**Table of calculated gap between filled and empty levels and maximum atomic spin moment: antimony-doped crystals that contain oxygen**

Listed below are the gap between filled and empty levels and maximum atomic spin moment of 6 antimony-doped crystals that contain oxygen, as calculated with r2SCAN in VASP 6.6.1. The crystal structures had previously been relaxed with PBE.

| crystal | crystal structure | defect | gap between filled and empty levels (eV) | max. spin moment of an atom (μB) |
|---|---|---|---|---|
| SiO2 | C2 | Sb-doped, cell of 24 atoms | 1.25 | 0.244 |
| Si2N2O | Cmc2_1 | Sb-doped, cell of 30 atoms | 0.94 | 0.220 |
| ZrHfO4 | P-4m2 | Sb-doped, cell of 24 atoms | 0.49 | 0.259 |
| HfGeO4 | I4_1/a | Sb-doped, cell of 24 atoms | 0.32 | 0.262 |
| HfGe2SnO8 | I-4 | Sb-doped, cell of 48 atoms | 0.00 | 0.246 |
| CaPtB2O6 | R-3 | Sb-doped, cell of 40 atoms | 0.00 | 0.197 |

Within this set, the gap between filled and empty levels cannot be inferred from the maximum atomic spin moment, as no clear trend connects the two.